Crystals that contain niobium: density, density of states near the Fermi level and mean nearest-neighbour distance

We calculate the density, density of states near the Fermi level and mean nearest-neighbour distance of 16 crystals that contain niobium with HSE06, using the unnamed plane-wave code, and collect the results in the table below. Unlike the other values, the mean atomic mass follows directly from the formula.

| crystal | structure | mean atomic mass (u) | density (g/cm³) | DOS within 0.2 eV of the Fermi level (states/eV per atom) | mean nearest-neighbour distance (Å) |
|---|---|---|---|---|---|
| NbAu2 | P6/mmm | 162 | 15.793 | 0.220 | 2.70 |
| NbW2CN2 | Cm | 83 | 13.449 | 0.262 | 2.17 |
| NbWMo2 | F-43m | 117 | 12.155 | 0.364 | 2.75 |
| TaNb2Mo3 | P4/mmm | 109 | 11.007 | 0.583 | 2.77 |
| Ta2Nb4C3 | P-3m1 | 86 | 10.254 | 0.205 | 2.18 |
| Nb2Co3Mo | R-3m | 76 | 9.464 | 0.536 | 2.53 |
| Nb3Sn | Pm-3n | 99 | 8.952 | 1.181 | 2.72 |
| HfNbV2N4 | P4/mmm | 54 | 8.643 | 0.292 | 2.15 |
| Nb4MoC2N3 | P-6m2 | 53 | 8.304 | 0.287 | 2.20 |
| NbGe | P2_13 | 83 | 8.218 | 0.315 | 2.59 |
| NbAs | WC type | 84 | 8.080 | 0.149 | 2.61 |
| Nb2V | I4/mmm | 79 | 8.044 | 1.255 | 2.71 |
| NbV3 | P4/mmm | 61 | 7.135 | 1.364 | 2.65 |
| Nb2CuSi2 | Immm | 61 | 7.019 | 0.354 | 2.45 |
| Zr3NbC4 | Cmmm | 52 | 6.965 | 0.169 | 2.29 |
| Ti3Nb3SiGe2 | P-62m | 66 | 6.852 | 0.387 | 2.59 |

NbAu2 shows the highest density in the table, at 15.793 g/cm³, while Ti3Nb3SiGe2 has the lowest, at 6.852 g/cm³. In most cases, a higher density goes together with a higher mean atomic mass. One departure is seen for Nb2Co3Mo, whose density of 9.464 g/cm³ is higher than the 8.080 g/cm³ of NbAs, while its mean atomic mass of 76 u is lower than the 84 u of NbAs. Although NbAs has the heavier atoms, it has the lower density. Its volume per atom of 17.24 Å³, against 13.41 Å³ for Nb2Co3Mo, more than makes up for the extra mass. HfNbV2N4 and Nb2V likewise go against it. With 8.643 g/cm³, HfNbV2N4 has a higher density than Nb2V with 8.044 g/cm³, yet the mean atomic mass of HfNbV2N4 (54 u) is lower than that of Nb2V (79 u). A larger volume per atom explains why Nb2V falls behind HfNbV2N4 in density despite heavier atoms. The volumes per atom are 16.29 Å³ for Nb2V and 10.31 Å³ for HfNbV2N4.